This table lists 6 elemental crystals. For each one it gives the bulk modulus, mean nearest-neighbour distance and elastic constant C44. All values were calculated with PBE+SOC in SIESTA.

```
crystal,bulk modulus (GPa),mean nearest-neighbour distance (Å),C44 (GPa)
Cd,49.2,3.155,2
Cu,146.2,2.559,86
Pd,165.2,2.783,70
Mg,36.5,3.188,25
Mn,288.6,2.480,181
Sc,53.0,3.269,36
```

Put the bulk modulus next to the elastic constant C44. Mostly, when one goes up, so does the other. But look at Cd and Mg. Cd has the higher bulk modulus, 49.2 GPa against 36.5 GPa. Yet its elastic constant C44 is lower: 2 GPa against 25 GPa. For the elastic constant C44, the two ends are Mn at 181 GPa and Cd at 2 GPa.